# Work function and density of states near the Fermi level for films that contain gold

The table below covers 13 films that contain gold. For each one it gives the work function and density of states near the Fermi level as I computed them with PBE in GPAW. I took the crystal structures from an earlier relaxation with PBEsol and did not relax them again.

| crystal | crystal structure | film | work function (eV) | DOS within 0.2 eV of the Fermi level (states/eV per atom) |
|---|---|---|---|---|
| ZrHfAu(001) | – | 12 Å, Zr at the surface | 3.99 | 1.13 |
| In2AuSb3(010) | Imm2 | 7.0 Å | 4.69 | 1.03 |
| CoAu3Pd(100) | – | 8 Å, Co at the surface | 4.26 | 0.83 |
| AuPt(11-20) | WC type | 8.3 Å | 5.13 | 0.77 |
| TiAu4(001) | I4/m | 4.0 Å | 4.73 | 0.71 |
| AuSb2(001) | Pa-3 | 6.7 Å | 4.38 | 0.63 |
| Au7Pt2(110) | – | 13 Å, Pt at the surface | 5.13 | 0.59 |
| CuAuBi(100) | P4/nmm | 6.3 Å | 4.11 | 0.57 |
| VZn2Au(110) | P4/mmm | 7.7 Å | 4.44 | 0.54 |
| LiAuPt2(110) | – | 8 Å, Li at the surface | 4.19 | 0.51 |
| In3Au2Sn(11-20) | R3m | 4.6 Å | 4.12 | 0.49 |
| Au3Bi(100) | Pmmn | 9.1 Å | 4.61 | 0.37 |
| AuSn2Sb2(100) | Aea2 | 9.9 Å | 4.04 | 0.35 |

In this set, the work function and the density of states near the Fermi level don't seem to be connected in any obvious way. In2AuSb3(010) and TiAu4(001) have nearly the same work function (4.69 eV and 4.73 eV), but their density of states near the Fermi level differs clearly: 1.03 states/eV per atom against 0.71 states/eV per atom. The density of states near the Fermi level ranges from 0.35 states/eV per atom for AuSn2Sb2(100) up to 1.13 states/eV per atom for ZrHfAu(001).